Crystals that contain silicon: volume per atom and density of states near the Fermi level

For each of 10 crystals that contain silicon, the table shows the volume per atom and density of states near the Fermi level. These figures were computed with PBE, using VASP.

| crystal | volume per atom (Å³) | DOS within 0.2 eV of the Fermi level (states/eV per atom) |
|---|---|---|
| Si2GeC3 (Imm2) | 11.31 | 0.2 |
| Co2SiGe (Pmc2_1) | 12.44 | 0.7 |
| HfCo2NiSi4 (Pm) | 13.41 | 0.5 |
| NiPdSi (P3m1) | 13.45 | 0.4 |
| NbMo2Si6 (C2/m) | 13.98 | 0.3 |
| PtIrRu2Si4 (Pm) | 14.09 | 0.3 |
| Nb2SiC (Pmmn) | 14.28 | 0.6 |
| Ti3MoSi4 (Pm) | 14.68 | 0.6 |
| Pd6Si2Ge (P-6) | 14.78 | 0.2 |
| BaCaAu2Si2 (Pmm2) | 25.30 | 0.6 |

Sorted by density of states near the Fermi level, the crystals show no orderly pattern in their volumes per atom. The volume per atom ranges from 11.31 Å³ for Si2GeC3 to 25.30 Å³ for BaCaAu2Si2.